Here are the density and mean nearest-neighbour distance of 7 crystals that contain technetium, as obtained from PET-MAD-S 1.6 calculations with UPET. The mean atomic mass is not a calculated result. It follows directly from the chemical formula.

```
crystal            mean atomic mass (u)  density (g/cm³)  mean nearest-neighbour distance (Å)
TcO3 (ReO3 type)                   36.2              4.7                                 1.87
TcN (zinc blende)                  55.5              7.8                                 1.98
TcN (NiAs type)                    55.5              9.6                                 2.15
OsTcO6 (P4/mmm)                    47.9              6.1                                 1.86
Tc2N (P6_3/mmc)                    69.3             10.3                                 2.14
TcN (Pm-3m)                        55.5              8.5                                 2.02
TcN (rock salt)                    55.5              9.5                                 2.14
```

The mean nearest-neighbour distance ranges from 1.86 Å for OsTcO6 up to 2.15 Å for TcN (NiAs type). There is a tendency for the density to be higher where the mean nearest-neighbour distance is larger. The trend breaks for TcO3 and OsTcO6. Although TcO3 has the larger mean nearest-neighbour distance of the two (1.87 Å and 1.86 Å), its density is lower, at 4.7 g/cm³ against 6.1 g/cm³.